# Volume per atom and density for a set of crystals of space group R3m

For 6 crystals of space group R3m, the volume per atom and density were calculated with LDA using ABINIT. The results are given in the table. The mean atomic mass is not a calculated result but follows directly from the chemical formula.

| crystal | volume per atom (Å³) | mean atomic mass (u) | density (g/cm³) |
|---|---|---|---|
| BaTiO3 | 12.42 | 46.64 | 6.236 |
| MoS2 | 16.91 | 53.36 | 5.240 |
| Ga2AsP | 20.76 | 61.34 | 4.906 |
| SbAs | 24.65 | 98.34 | 6.625 |
| BiO | 20.28 | 112.49 | 9.211 |
| BiTe3 | 30.97 | 147.94 | 7.932 |

BiTe3 has the largest volume per atom of all entries, 30.97 Å³, while BaTiO3 has the smallest volume per atom, 12.42 Å³. The volume per atom tends to increase with the mean atomic mass: crystals whose mean atomic mass is higher mostly have a larger volume per atom. An exception is BiO: its mean atomic mass is higher than that of Ga2AsP (112.49 u against 61.34 u), yet its volume per atom is smaller (20.28 Å³ against 20.76 Å³).